Minimum direct gap, interlayer binding energy, layer spacing and mean nearest-neighbour distance for a set of sheets that contain tellurium

For 12 sheets that contain tellurium I computed minimum direct gap, interlayer binding energy, layer spacing and mean nearest-neighbour distance at the r2SCAN+D3(BJ) level in VASP 6.6.1. The table gives the values.

```
crystal,form,minimum direct gap (eV),binding energy of the two layers (J/m²),layer spacing (Å),mean nearest-neighbour distance (Å)
Ga2TeSe,"turned 180°, Se over Ga",1.4,0.249,8.28,2.4963
GaInTe2,"turned 180°, Te over In",1.3,0.237,8.77,2.6838
Bi2TeSe2,"turned 180°, Se over Te",1.2,0.309,10.07,2.9392
BiSbTeSe2,"parallel, Se over Bi",1.1,0.293,10.17,2.8963
Bi2Te2S,"turned 180°, Te over S",1.0,0.298,10.26,3.0154
HfTeSe,"turned 180°, Se over Hf",1.0,0.310,6.59,2.7360
Bi2Te2Se,"parallel, Te over Se",0.9,0.182,11.22,3.0162
Sb2TeSe2,"turned 180°, Se over Te",0.8,0.323,9.96,2.8702
BiSbTe2S,"parallel, Te over Te",0.8,0.319,10.04,2.9262
BiSbTe2Se,"parallel, Te over Se",0.7,0.313,10.24,3.0108
ZnSnTe2,"turned 180°, Te over Te",0.7,0.160,9.18,2.7067
HgPbTe2,"parallel, Te over a hollow",0.7,0.263,8.52,2.8896
```

Within this set, the interlayer binding energy does not follow the mean nearest-neighbour distance in any recognizable manner. The largest value of interlayer binding energy in this set, 0.323 J/m², is that of Sb2TeSe2. The smallest, 0.160 J/m², is that of ZnSnTe2.